**Computed density of states near the Fermi level and work function of films with (100) faces that contain germanium**

The table lists density of states near the Fermi level and work function for 6 films with (100) faces that contain germanium. I calculated all values with RPBE in SIESTA 5.4.2. The geometries come from an earlier PBEsol relaxation.

\begin{tabular}{lrrrr}
\hline
crystal & crystal structure & film & DOS within 0.2 eV of the Fermi level (states/eV per atom) & work function (eV) \\
\hline
W3Si4Ge2(100) & C2/m & 17.9 Å & 0.27 & 4.433 \\
Ti2Si3Ge(100) & C2 & 8.4 Å & 0.47 & 3.902 \\
PtGe2(100) & Pnnm & 11.6 Å & 0.48 & 4.508 \\
CoAuSiGe(100) & Pmn2\_1 & 7.1 Å & 0.52 & 4.369 \\
PdIrGe(100) & P4/nmm & 9.6 Å & 0.59 & 4.604 \\
NiPtSiGe(100) & Pmn2\_1 & 3.5 Å & 0.64 & 4.657 \\
\hline
\end{tabular}

Crystals with a higher density of states near the Fermi level mostly have a larger work function too. Compare Ti2Si3Ge(100) and W3Si4Ge2(100). The density of states near the Fermi level of Ti2Si3Ge(100) is higher (0.47 states/eV per atom against 0.27 states/eV per atom), but its work function, 3.902 eV, is smaller than that of W3Si4Ge2(100), 4.433 eV.